A table of change in volume per atom and distance to the site's neighbours for nickel-doped crystals

Here are 10 nickel-doped crystals, each with its change in volume per atom and distance to the site's neighbours as calculated with r2SCAN in the unnamed code.

| crystal | crystal structure | defect | change in volume (%) | mean distance to neighbours (Å) |
|---|---|---|---|---|
| Ag | fcc | Ni-doped, cell of 27 atoms | −1.587 | 2.840 |
| MnAlGe | P4/nmm | Ni-doped, cell of 24 atoms | −1.456 | 2.594 |
| GaSb | zinc blende | Ni-doped, cell of 32 atoms | −1.234 | 2.497 |
| Al2Ir | P4/mmm | Ni-doped, cell of 24 atoms | −1.126 | 2.554 |
| Ca5Si3 | I4/mcm | Ni-doped, cell of 32 atoms | −0.480 | 3.224 |
| Rh3Se8 | R-3 | Ni-doped, cell of 33 atoms | −0.234 | 2.511 |
| GaFe3 | Fm-3m | Ni-doped, cell of 32 atoms | −0.147 | 2.493 |
| Al6CoRh2Ru3 | Cmmm | Ni-doped, cell of 48 atoms | 0.159 | 2.586 |
| CoPtSi4 | R-3m | Ni-doped, cell of 24 atoms | 0.515 | 2.360 |
| LiOsO3 | R-3c | Ni-doped, cell of 40 atoms | 1.577 | 1.895 |

The change in volume per atom mostly goes down as the distance to the site's neighbours goes up. The tendency does not hold for Ni-doped Al6CoRh2Ru3 and Ni-doped GaSb. With 2.586 Å, Ni-doped Al6CoRh2Ru3 has a larger distance to the site's neighbours than Ni-doped GaSb (2.497 Å), while its change in volume per atom, 0.159 %, is larger than that of Ni-doped GaSb (−1.234 %). The range of distance to the site's neighbours runs from 1.895 Å for Ni-doped LiOsO3 up to 3.224 Å for Ni-doped Ca5Si3.